**Crystals that contain gallium, computed band gaps**

For 14 crystals that contain gallium, band gaps were computed. The method was HSE03, and the program was VASP. The table shows the results. Before these calculations, the structures had been relaxed with PBEsol. The mean atomic mass is not a calculated result. It follows from the formula.

| crystal | structure | band gap (eV) | mean atomic mass (u) |
|---|---|---|---|
| Ga4Bi2SbP | I-42m | 0.00 | 106 |
| AlGaSbAs | P3m1 | 0.00 | 73 |
| AlGaInBiSb4 | I-4 | 0.00 | 113 |
| AlGaSbN | P3m1 | 0.00 | 58 |
| K2GaAuCl6 | Fm-3m | 0.19 | 56 |
| GaIn4Sb2As3 | Cm | 0.23 | 100 |
| GaIn2As3 | I-4m2 | 0.44 | 87 |
| GaIn4As4P | I-4m2 | 0.56 | 86 |
| AlGa3Sb4 | Cm | 0.86 | 90 |
| GaIn3N4 | Pm | 0.87 | 59 |
| Y2ScGaN4 | P2/m | 1.33 | 44 |
| LiGaS2 | P3m1 | 1.49 | 35 |
| AlGa3P4 | P-43m | 2.09 | 45 |
| GaAsO4 | P3_121 | 4.87 | 35 |

Sorted by mean atomic mass, the crystals show a mostly falling band gap. A crystal with a higher mean atomic mass usually has a smaller band gap. AlGa3Sb4 and AlGaSbN break the trend. The mean atomic mass is higher for AlGa3Sb4 (90 u) than for AlGaSbN (58 u). The band gap is larger for AlGa3Sb4 (0.86 eV) than for AlGaSbN (0.00 eV). Of the crystals in the table, 6 contain antimony. Mean band gap of this group: 0.18 eV. Mean band gap of the others: 1.48 eV.